Distance to the site's neighbours and change in volume per atom computed for point defects in crystals that contain antimony

For 10 point defects in crystals that contain antimony, distance to the site's neighbours and change in volume per atom were calculated with SevenNet-0 using SevenNet and are tabulated below.

```
crystal,crystal structure,defect,mean distance to neighbours (Å),change in volume (%)
Ga2In5Sb7,R3m,14.3% Te,2.9902,1.7
GaSb,zinc blende,12.5% Cd,2.7868,1.9
AlSb,Cmc2_1,"25% Te, +0.5% biaxial strain in the (11-20) plane",2.7639,1.0
ZnSnSb2,I-42d,10% Ag,2.7598,0.5
CrSb2,I4/mcm,"Ge-doped, cell of 24 atoms",2.7560,-2.3
In2SbAs,P3m1,12.5% Zn,2.6107,-3.9
Ga3SbAsP,P3m1,"Sn-doped, cell of 24 atoms",2.6086,-0.3
AlGa3Sb4,Amm2,"As-doped, cell of 32 atoms",2.5487,-1.3
Al4SbAsP2,R3m,"Ge-doped, cell of 32 atoms",2.4699,0.9
AlGaSbAs,R3m,"O-doped, cell of 28 atoms",2.1799,-3.0
```

Of all entries, GaSb with 12.5% Cd has the largest change in volume per atom and In2SbAs with 12.5% Zn the smallest change in volume per atom, at 1.9 % and −3.9 %. In most cases a crystal with a larger change in volume per atom also has a larger distance to the site's neighbours.

Ge-doped Al4SbAsP2 is an exception: its change in volume per atom is larger than that of Ge-doped CrSb2 (0.9 % against −2.3 %), yet its distance to the site's neighbours is smaller (2.4699 Å against 2.7560 Å). Mean change in volume per atom: −1.6 % for the 4 crystals that contain arsenic, 0.2 % for the rest.